### Data set: films that contain zirconium and their work function and density of states near the Fermi level

This exercise uses calculated data for 6 films that contain zirconium. The table gives work function and density of states near the Fermi level, obtained with PBE in SIESTA 5.4.2. All crystal structures had been optimized with LDA before the calculations.

```
crystal         crystal structure                     film  work function (eV)  DOS within 0.2 eV of the Fermi level (states/eV per atom)
Zr4ZnPt(100)                 C2/m                   21.4 Å               3.119                                                       1.01
ZrTiN2(10-10)                R-3m                    3.6 Å               2.127                                                       0.66
Zr2Ti3Si5(010)                  –  10 Å, Zr at the surface               2.699                                                       0.65
ZrHfN2(11-20)               P-6m2                    6.2 Å               3.149                                                       0.57
ZrTiSi3Ge(100)                 C2                    6.5 Å               3.845                                                       0.57
ZrHf3N4(100)                 Imm2                    7.8 Å               3.345                                                       0.56
```

Look at the column for the density of states near the Fermi level. Its largest entry, 1.01 states/eV per atom, is that of Zr4ZnPt(100). Its smallest entry, 0.56 states/eV per atom, is that of ZrHf3N4(100). Next we compare the work function with the density of states near the Fermi level. Crystals with a larger work function mostly have a lower density of states near the Fermi level. An example against the trend is Zr4ZnPt(100) compared with ZrTiN2(10-10). With 3.119 eV against 2.127 eV, Zr4ZnPt(100) has the larger work function. Its density of states near the Fermi level, however, is higher: 1.01 states/eV per atom against 0.66 states/eV per atom. Two crystals can match in the work function and still differ in the density of states near the Fermi level. For Zr4ZnPt(100) and ZrHfN2(11-20) the work functions are 3.119 eV and 3.149 eV. The densities of states near the Fermi level are 1.01 states/eV per atom and 0.57 states/eV per atom.